### The lattice parameter a and density of crystals of space group P3m1 that contain sulfur

We calculated the lattice parameter a and density of 12 crystals of space group P3m1 that contain sulfur with optB88-vdW in SIESTA 5.4.2, and the results are listed below. Unlike the other columns, the mean atomic mass needs no calculation: it comes straight from the formula.

| crystal | a (Å) | mean atomic mass (u) | density (g/cm³) |
|---|---|---|---|
| ReWTe2S2 | 3.36 | 115 | 8.678 |
| Ga2Tl2Se3S | 4.00 | 102 | 5.961 |
| Cd4Te2SeS | 4.49 | 102 | 5.279 |
| WMoTe2S2 | 3.40 | 100 | 7.446 |
| TaMoTe2S2 | 3.48 | 99 | 7.086 |
| HfSeS | 3.71 | 97 | 6.687 |
| Ga4Te2SeS | 3.97 | 81 | 4.809 |
| Mn2CdHgS4 | 4.11 | 69 | 4.722 |
| ZrSeS | 3.74 | 67 | 4.580 |
| TiSeS | 3.50 | 53 | 4.171 |
| TiNbMo2S8 | 3.27 | 49 | 4.310 |
| NaCoCuS2 | 3.82 | 42 | 4.089 |

Looking down the lattice parameter a column, the largest value belongs to Cd4Te2SeS (4.49 Å) and the smallest to TiNbMo2S8 (3.27 Å). Knowing the density of a crystal here tells you little about its lattice parameter a.